# Films with (10-10) faces that contain sulfur: electron affinity, minimum direct gap and surface energy

For 10 films with (10-10) faces that contain sulfur, electron affinity, minimum direct gap and surface energy were calculated with r2SCAN using GPAW 26.7.0 and are tabulated below.

| crystal | crystal structure | film | electron affinity (eV) | minimum direct gap (eV) | surface energy (J/m²) |
|---|---|---|---|---|---|
| Mg3Se2S(10-10) | P-3m1 | 13.1 Å | 3.4 | 1.27 | 1.1 |
| BeS(10-10) | wurtzite | 11.8 Å | 2.7 | 4.62 | 0.6 |
| MgS(10-10) | wurtzite | 7.0 Å | 2.7 | 3.97 | 0.6 |
| ZnS(10-10) | wurtzite | 6.6 Å | 3.3 | 2.89 | 0.5 |
| Cd2SeS(10-10) | P6_3mc | 7.3 Å | 4.5 | 1.45 | 0.4 |
| CdS(10-10) | wurtzite | 3.6 Å | 3.6 | 2.36 | 0.3 |
| HgS(10-10) | wurtzite | 14.4 Å | 5.2 | 0.60 | 0.2 |
| ZnPbSeS(10-10) | P6_3mc | 10.2 Å | 4.0 | 1.58 | 0.2 |
| CdPbSeS(10-10) | P6_3mc | 7.1 Å | 3.6 | 1.97 | 0.2 |
| Zr2HfS6(10-10) | P-3m1 | 8.1 Å | 5.2 | 1.61 | 0.1 |

The surface energy ranges from 0.1 J/m² for Zr2HfS6(10-10) to 1.1 J/m² for Mg3Se2S(10-10). On the whole, the electron affinity is smaller where the surface energy is higher. Compared with CdPbSeS(10-10), Cd2SeS(10-10) has the higher surface energy (0.4 J/m² against 0.2 J/m²), yet its electron affinity of 4.5 eV is larger than the 3.6 eV of CdPbSeS(10-10).